Calculations with MACE-MPA-0 in MACE 0.3.16 supply the lattice parameter c, volume per atom and longitudinal speed of sound of 8 crystals of space group P422, and the table collects the results.

```
crystal,c (Å),volume per atom (Å³),longitudinal speed of sound (km/s)
ZrHfGe2O8,4.782,10.571,6.743
Nb8FeCoSi2,5.111,16.210,6.364
Al8Co2NiPt,5.147,14.524,5.733
Ta8B3C,5.024,13.590,5.298
Ta8BC3,5.104,13.202,5.114
Mn2In8NiCu,5.612,20.352,3.390
Mn2ZnIn8Cu,5.510,21.063,3.243
Mn2In8CuAg,5.665,21.499,3.209
```

As a tendency, the crystals whose longitudinal speed of sound is higher show a smaller lattice parameter c, even if a few do not fit. Compare Nb8FeCoSi2 with Ta8B3C: Nb8FeCoSi2 has the higher longitudinal speed of sound, 6.364 km/s against 5.298 km/s, while its lattice parameter c of 5.111 Å is larger than the 5.024 Å of Ta8B3C. The longitudinal speed of sound ranges from 3.209 km/s for Mn2In8CuAg up to 6.743 km/s for ZrHfGe2O8, so these two crystals mark the lowest and the highest longitudinal speed of sound in the table.

A calculation of this sort does not establish that a crystal can be made, and some of the crystals considered here exist only on paper.